## Volume per atom and density of crystals of space group Pm

The table below lists the volume per atom and density of 12 crystals of space group Pm, calculated with PBE in the unnamed plane-wave code. No calculation was needed for the mean atomic mass, which followed from the formula.

```
crystal        volume per atom (Å³)  mean atomic mass (u)  density (g/cm³)
SiGe5Sb8                      34.27                    98            4.725
Ge3SnTe2Se2                   27.26                    94            5.708
BaHgSeO                       25.20                   108            7.132
Zn3Be2Te3SeS                  23.79                    71            4.942
AlGa4In3P8                    22.84                    56            4.081
Ti4NiPt3Si8                   15.35                    66            7.167
Co2PdPtGe4                    14.94                    89            9.865
Co2PdPtSi3Ge                  13.81                    72            8.661
NiRuSiGe                      13.74                    65            7.868
Ti4CoNi2IrSi4                 13.57                    56            6.857
ZnPt3SO5                      12.70                    76            9.973
ZrHfCN                        12.40                    74            9.905
```

A higher density mostly went together with a smaller volume per atom. Against the tendency, Ge3SnTe2Se2 shows a higher density than AlGa4In3P8 (5.708 g/cm³ vs. 4.081 g/cm³), while its volume per atom is larger (27.26 Å³ vs. 22.84 Å³).

Mean atomic masses were 94 u for Ge3SnTe2Se2 and 56 u for AlGa4In3P8. Because density is mean atomic mass divided by volume per atom, these heavier atoms made Ge3SnTe2Se2 the denser crystal despite its larger volume per atom. Similar density did not mean similar volume per atom here: BaHgSeO and Ti4NiPt3Si8 had 7.132 g/cm³ and 7.167 g/cm³, but 25.20 Å³ and 15.35 Å³. A mean density of 8.916 g/cm³ was found for the 4 crystals that contain platinum, compared with 6.402 g/cm³ for the remainder. The highest density in the table belonged to ZnPt3SO5, at 9.973 g/cm³, and the lowest to AlGa4In3P8, at 4.081 g/cm³.